# Crystals of two elements, density and volume per atom

This table holds the calculated density and volume per atom of 13 crystals of two elements. The calculations were done in the unnamed code at the r2SCAN+D3(BJ)+SOC level. The mean atomic mass is taken from the formula of each crystal rather than from the calculations.

| crystal | structure | density (g/cm³) | volume per atom (Å³) | mean atomic mass (u) |
|---|---|---|---|---|
| InP | R-3m | 4.74 | 25.5 | 73 |
| AuSn4 | Ccce | 8.98 | 24.8 | 134 |
| PdTe2 | CdI2 type | 8.19 | 24.5 | 121 |
| AlSb | Cmcm | 5.14 | 24.0 | 74 |
| AgBr | rock salt | 6.60 | 23.6 | 94 |
| PtSn2 | Pnnm | 10.49 | 22.8 | 144 |
| TaMo | Cmmm | 13.97 | 16.5 | 138 |
| Ta2Mo3 | I4/mmm | 13.31 | 16.2 | 130 |
| Sn3N4 | I-43d | 6.67 | 14.6 | 59 |
| NbN | NiAs type | 8.42 | 10.5 | 53 |
| TaN | NiAs type | 15.44 | 10.5 | 97 |
| TiO2 | P4_2/mnm | 4.28 | 10.3 | 27 |
| V3B2 | P4/mbm | 6.02 | 9.6 | 35 |

The density is highest for TaN (15.44 g/cm³) and lowest for TiO2 (4.28 g/cm³). Crystals with a higher mean atomic mass mostly have a higher density as well. An exception: AuSn4 has a mean atomic mass of 134 u and TaN one of 97 u, so the mean atomic mass of AuSn4 is higher. Even so, the density of AuSn4 (8.98 g/cm³) is lower than that of TaN (15.44 g/cm³). AuSn4 is less dense than TaN even though its atoms are heavier. This comes down to volume per atom alone, with 24.8 Å³ for AuSn4 against 10.5 Å³ for TaN. If you take only the 3 crystals that contain tantalum, the mean density is 14.24 g/cm³, compared with 6.95 g/cm³ for the rest.